# Table of lattice parameter a and lattice parameter b for crystals of space group Fmm2 that contain sulfur

Here we collect 9 crystals of space group Fmm2 that contain sulfur and list their lattice parameter a and lattice parameter b. All values were calculated with SevenNet-0, using SevenNet.

| crystal | a (Å) | b (Å) |
|---|---|---|
| ZnAg2GeSe2S2 | 7.6609 | 8.0288 |
| CoCu2SnS4 | 7.6704 | 7.6711 |
| MgCu2SiSe2S2 | 7.8289 | 7.8716 |
| FeAg2SnS4 | 7.8525 | 7.8534 |
| MgAg2GeSe2S2 | 7.8708 | 8.2083 |
| CdAg2GeSe2S2 | 8.0774 | 8.3767 |
| Ag2HgGeSe2S2 | 8.1532 | 8.4127 |
| Ba6Sr6Pb4SO3 | 10.8983 | 11.1116 |
| Ba6Sr6Pb4S3O | 11.2574 | 11.4682 |

Of all the crystals listed, Ba6Sr6Pb4S3O has the largest lattice parameter a (11.2574 Å) and ZnAg2GeSe2S2 the smallest (7.6609 Å). As a rule, the crystals with a larger lattice parameter b also have a larger lattice parameter a, though the rule is not strict.

The tendency does not hold everywhere. Take ZnAg2GeSe2S2 and FeAg2SnS4: ZnAg2GeSe2S2 has the larger lattice parameter b, 8.0288 Å against 7.8534 Å, but its lattice parameter a of 7.6609 Å is smaller than the 7.8525 Å of FeAg2SnS4. Averaged over the 5 crystals that contain selenium, the lattice parameter a is 7.9182 Å, compared with 9.4197 Å for the remaining ones.